# Point defects in crystals that contain cobalt, with density of states near the Fermi level and maximum atomic spin moment

Given below are density of states near the Fermi level and maximum atomic spin moment of 15 point defects in crystals that contain cobalt, as calculated with PBEsol using VASP.

| crystal | crystal structure | defect | DOS within 0.4 eV of the Fermi level (states/eV per atom) | max. spin moment of an atom (μB) |
|---|---|---|---|---|
| TaNbCo4 | F-43m | Ta vacancy, cell of 23 atoms | 1.4 | 0.01 |
| CoSi2 | R-3m | Co-on-Si antisite, −2.25% biaxial strain in the (111) plane, cell of 24 atoms | 0.4 | 0.05 |
| Sc5Co4Ni | P4/mmm | Zn-doped, cell of 40 atoms | 0.6 | 0.52 |
| Fe2CoNiB4 | Pm | 12.5% Cu | 0.5 | 0.52 |
| TaAlCo2 | Heusler | Pb-doped, cell of 32 atoms | 0.6 | 0.96 |
| NbAlCo2 | Heusler | Fe-doped, cell of 32 atoms | 0.5 | 0.98 |
| YCo5 | P6/mmm | 3.33% Zn | 1.4 | 1.45 |
| Co | hcp | far pair of Sb dopants, cell of 36 atoms | 1.1 | 1.63 |
| Co3Rh | Cu3Au type | Cu-doped, cell of 32 atoms | 1.3 | 1.70 |
| La2Co3 | Cmce | 16.7% Fe | 1.1 | 1.78 |
| FeCoB | Fmmm | Cu-doped, cell of 36 atoms | 0.9 | 1.81 |
| Fe8CoNi7 | P2/m | 14.3% Cu | 0.9 | 2.53 |
| Fe3Co2Ni | P4/mmm | Co-on-Ni antisite, cell of 24 atoms | 1.0 | 2.70 |
| Fe9Co7 | Pm-3m | 5.56% Ru | 0.8 | 2.71 |
| Fe5Co4Pt | P4/mmm | 12.5% Ni | 0.9 | 2.81 |

The maximum atomic spin moment and the density of states near the Fermi level vary independently of each other in this set, as far as can be seen.